## Crystals that contain fluorine and their calculated elastic constant C33, band gap and elastic constant C13

The table below lists the elastic constant C33, band gap and elastic constant C13 of 10 crystals that contain fluorine, calculated with PBEsol in the unnamed code.

| crystal | C33 (GPa) | band gap (eV) | C13 (GPa) |
|---|---|---|---|
| Rb4NbGaF12 (P-3m1) | 12.92 | 3.4 | 6.8 |
| RbPF6 (R-3) | 34.37 | 7.3 | 6.9 |
| Ba2ClF3 (R3m) | 54.27 | 5.9 | 22.2 |
| MnNiF6 (R-3) | 110.76 | 0.9 | 32.8 |
| Sr2Li2SeSF2 (P4mm) | 72.75 | 3.3 | 34.3 |
| BaSrMn2F12 (R-3m) | 131.97 | 2.3 | 35.5 |
| NaLi4F5 (I4/mmm) | 121.41 | 7.8 | 36.2 |
| BaGaBO3F2 (P-62c) | 88.37 | 5.2 | 39.5 |
| La2HSe2F (P-6m2) | 119.64 | 1.6 | 46.4 |
| Ca2PbF6 (P-3m1) | 123.63 | 4.7 | 63.9 |

For the crystals considered here, the band gap and the elastic constant C33 vary largely independently of each other.

Measured band gaps are usually larger than those calculated with PBEsol.